### A table of density and shear modulus for crystals that contain caesium

We begin with a table of 13 crystals that contain caesium. It shows the density and shear modulus of each crystal, calculated in MACE 0.3.16 with MACE-MPA-0.

```
crystal	structure	density (g/cm³)	shear modulus (GPa)
CsLaNi4As4	C2/m	6.775	23
Cs4VInP4	I222	3.879	7
Cs2NaLaCl6	P4/mmm	3.012	9
CsNaCd8As6	Pmmm	5.618	6
CsSbO3	cubic perovskite	6.837	71
Cs4TiSnI12	R-3m	4.311	3
Cs2AuBiI6	P4/mmm	5.037	7
CsGaRe2O6	P4/mmm	8.069	58
CsLiTa2O6	Fm-3m	7.423	110
CsKNa2Au4	Pmmm	7.164	9
Cs2TeSe2	Cmc2_1	4.329	6
Cs2InAuI6	P4/mmm	5.068	8
CsKTl2O2	P-1	6.246	9
```

Of the crystals in the table, CsGaRe2O6 has the highest density, 8.069 g/cm³, and Cs2NaLaCl6 has the lowest, 3.012 g/cm³. In most cases, a crystal whose density is higher also has a shear modulus that is higher. The tendency does not hold for every pair. Compare CsNaCd8As6 and Cs2NaLaCl6: CsNaCd8As6 has the higher density (5.618 g/cm³ against 3.012 g/cm³), while its shear modulus is lower (6 GPa against 9 GPa). If we separate the 4 crystals that contain oxygen from the rest, we find an average density of 7.144 g/cm³ for this group and 5.021 g/cm³ for the remaining crystals. The crystals CsLaNi4As4 and CsSbO3 agree closely in density (6.775 g/cm³ against 6.837 g/cm³) but differ markedly in shear modulus (23 GPa against 71 GPa).